## Lattice parameter b and lattice parameter a of crystals of space group P2/c, calculated values

The table lists the lattice parameter b and lattice parameter a of 10 crystals of space group P2/c, calculated with PBEsol in ABINIT 10.8.3. The mean atomic mass follows from the formula alone and does not depend on the calculations.

```
crystal  b (Å)  mean atomic mass (u)  a (Å)
TaAlO4   5.444                    45  4.520
YTaSe4   6.864                    98  6.476
YTaS4    6.537                    66  6.177
TaGaO4   5.569                    52  4.592
NbAlO4   5.437                    31  4.538
YTaO4    5.412                    56  5.093
NbGaO4   5.569                    38  4.608
ScNbO4   5.660                    34  4.806
NbInO4   5.797                    45  4.851
TaInO4   5.797                    60  4.836
```

Where the mean atomic mass is higher, the lattice parameter a is usually larger too. The trend does not hold for TaAlO4 and ScNbO4. Although the mean atomic mass of TaAlO4 is higher (45 u compared with 34 u), its lattice parameter a is smaller, at 4.520 Å against 4.806 Å. Values of the lattice parameter a lie between 4.520 Å, for TaAlO4, and 6.476 Å, for YTaSe4. In the series TaAlO4 4.520 Å, TaGaO4 4.592 Å, TaInO4 4.836 Å, the lattice parameter a rises at each step down the group.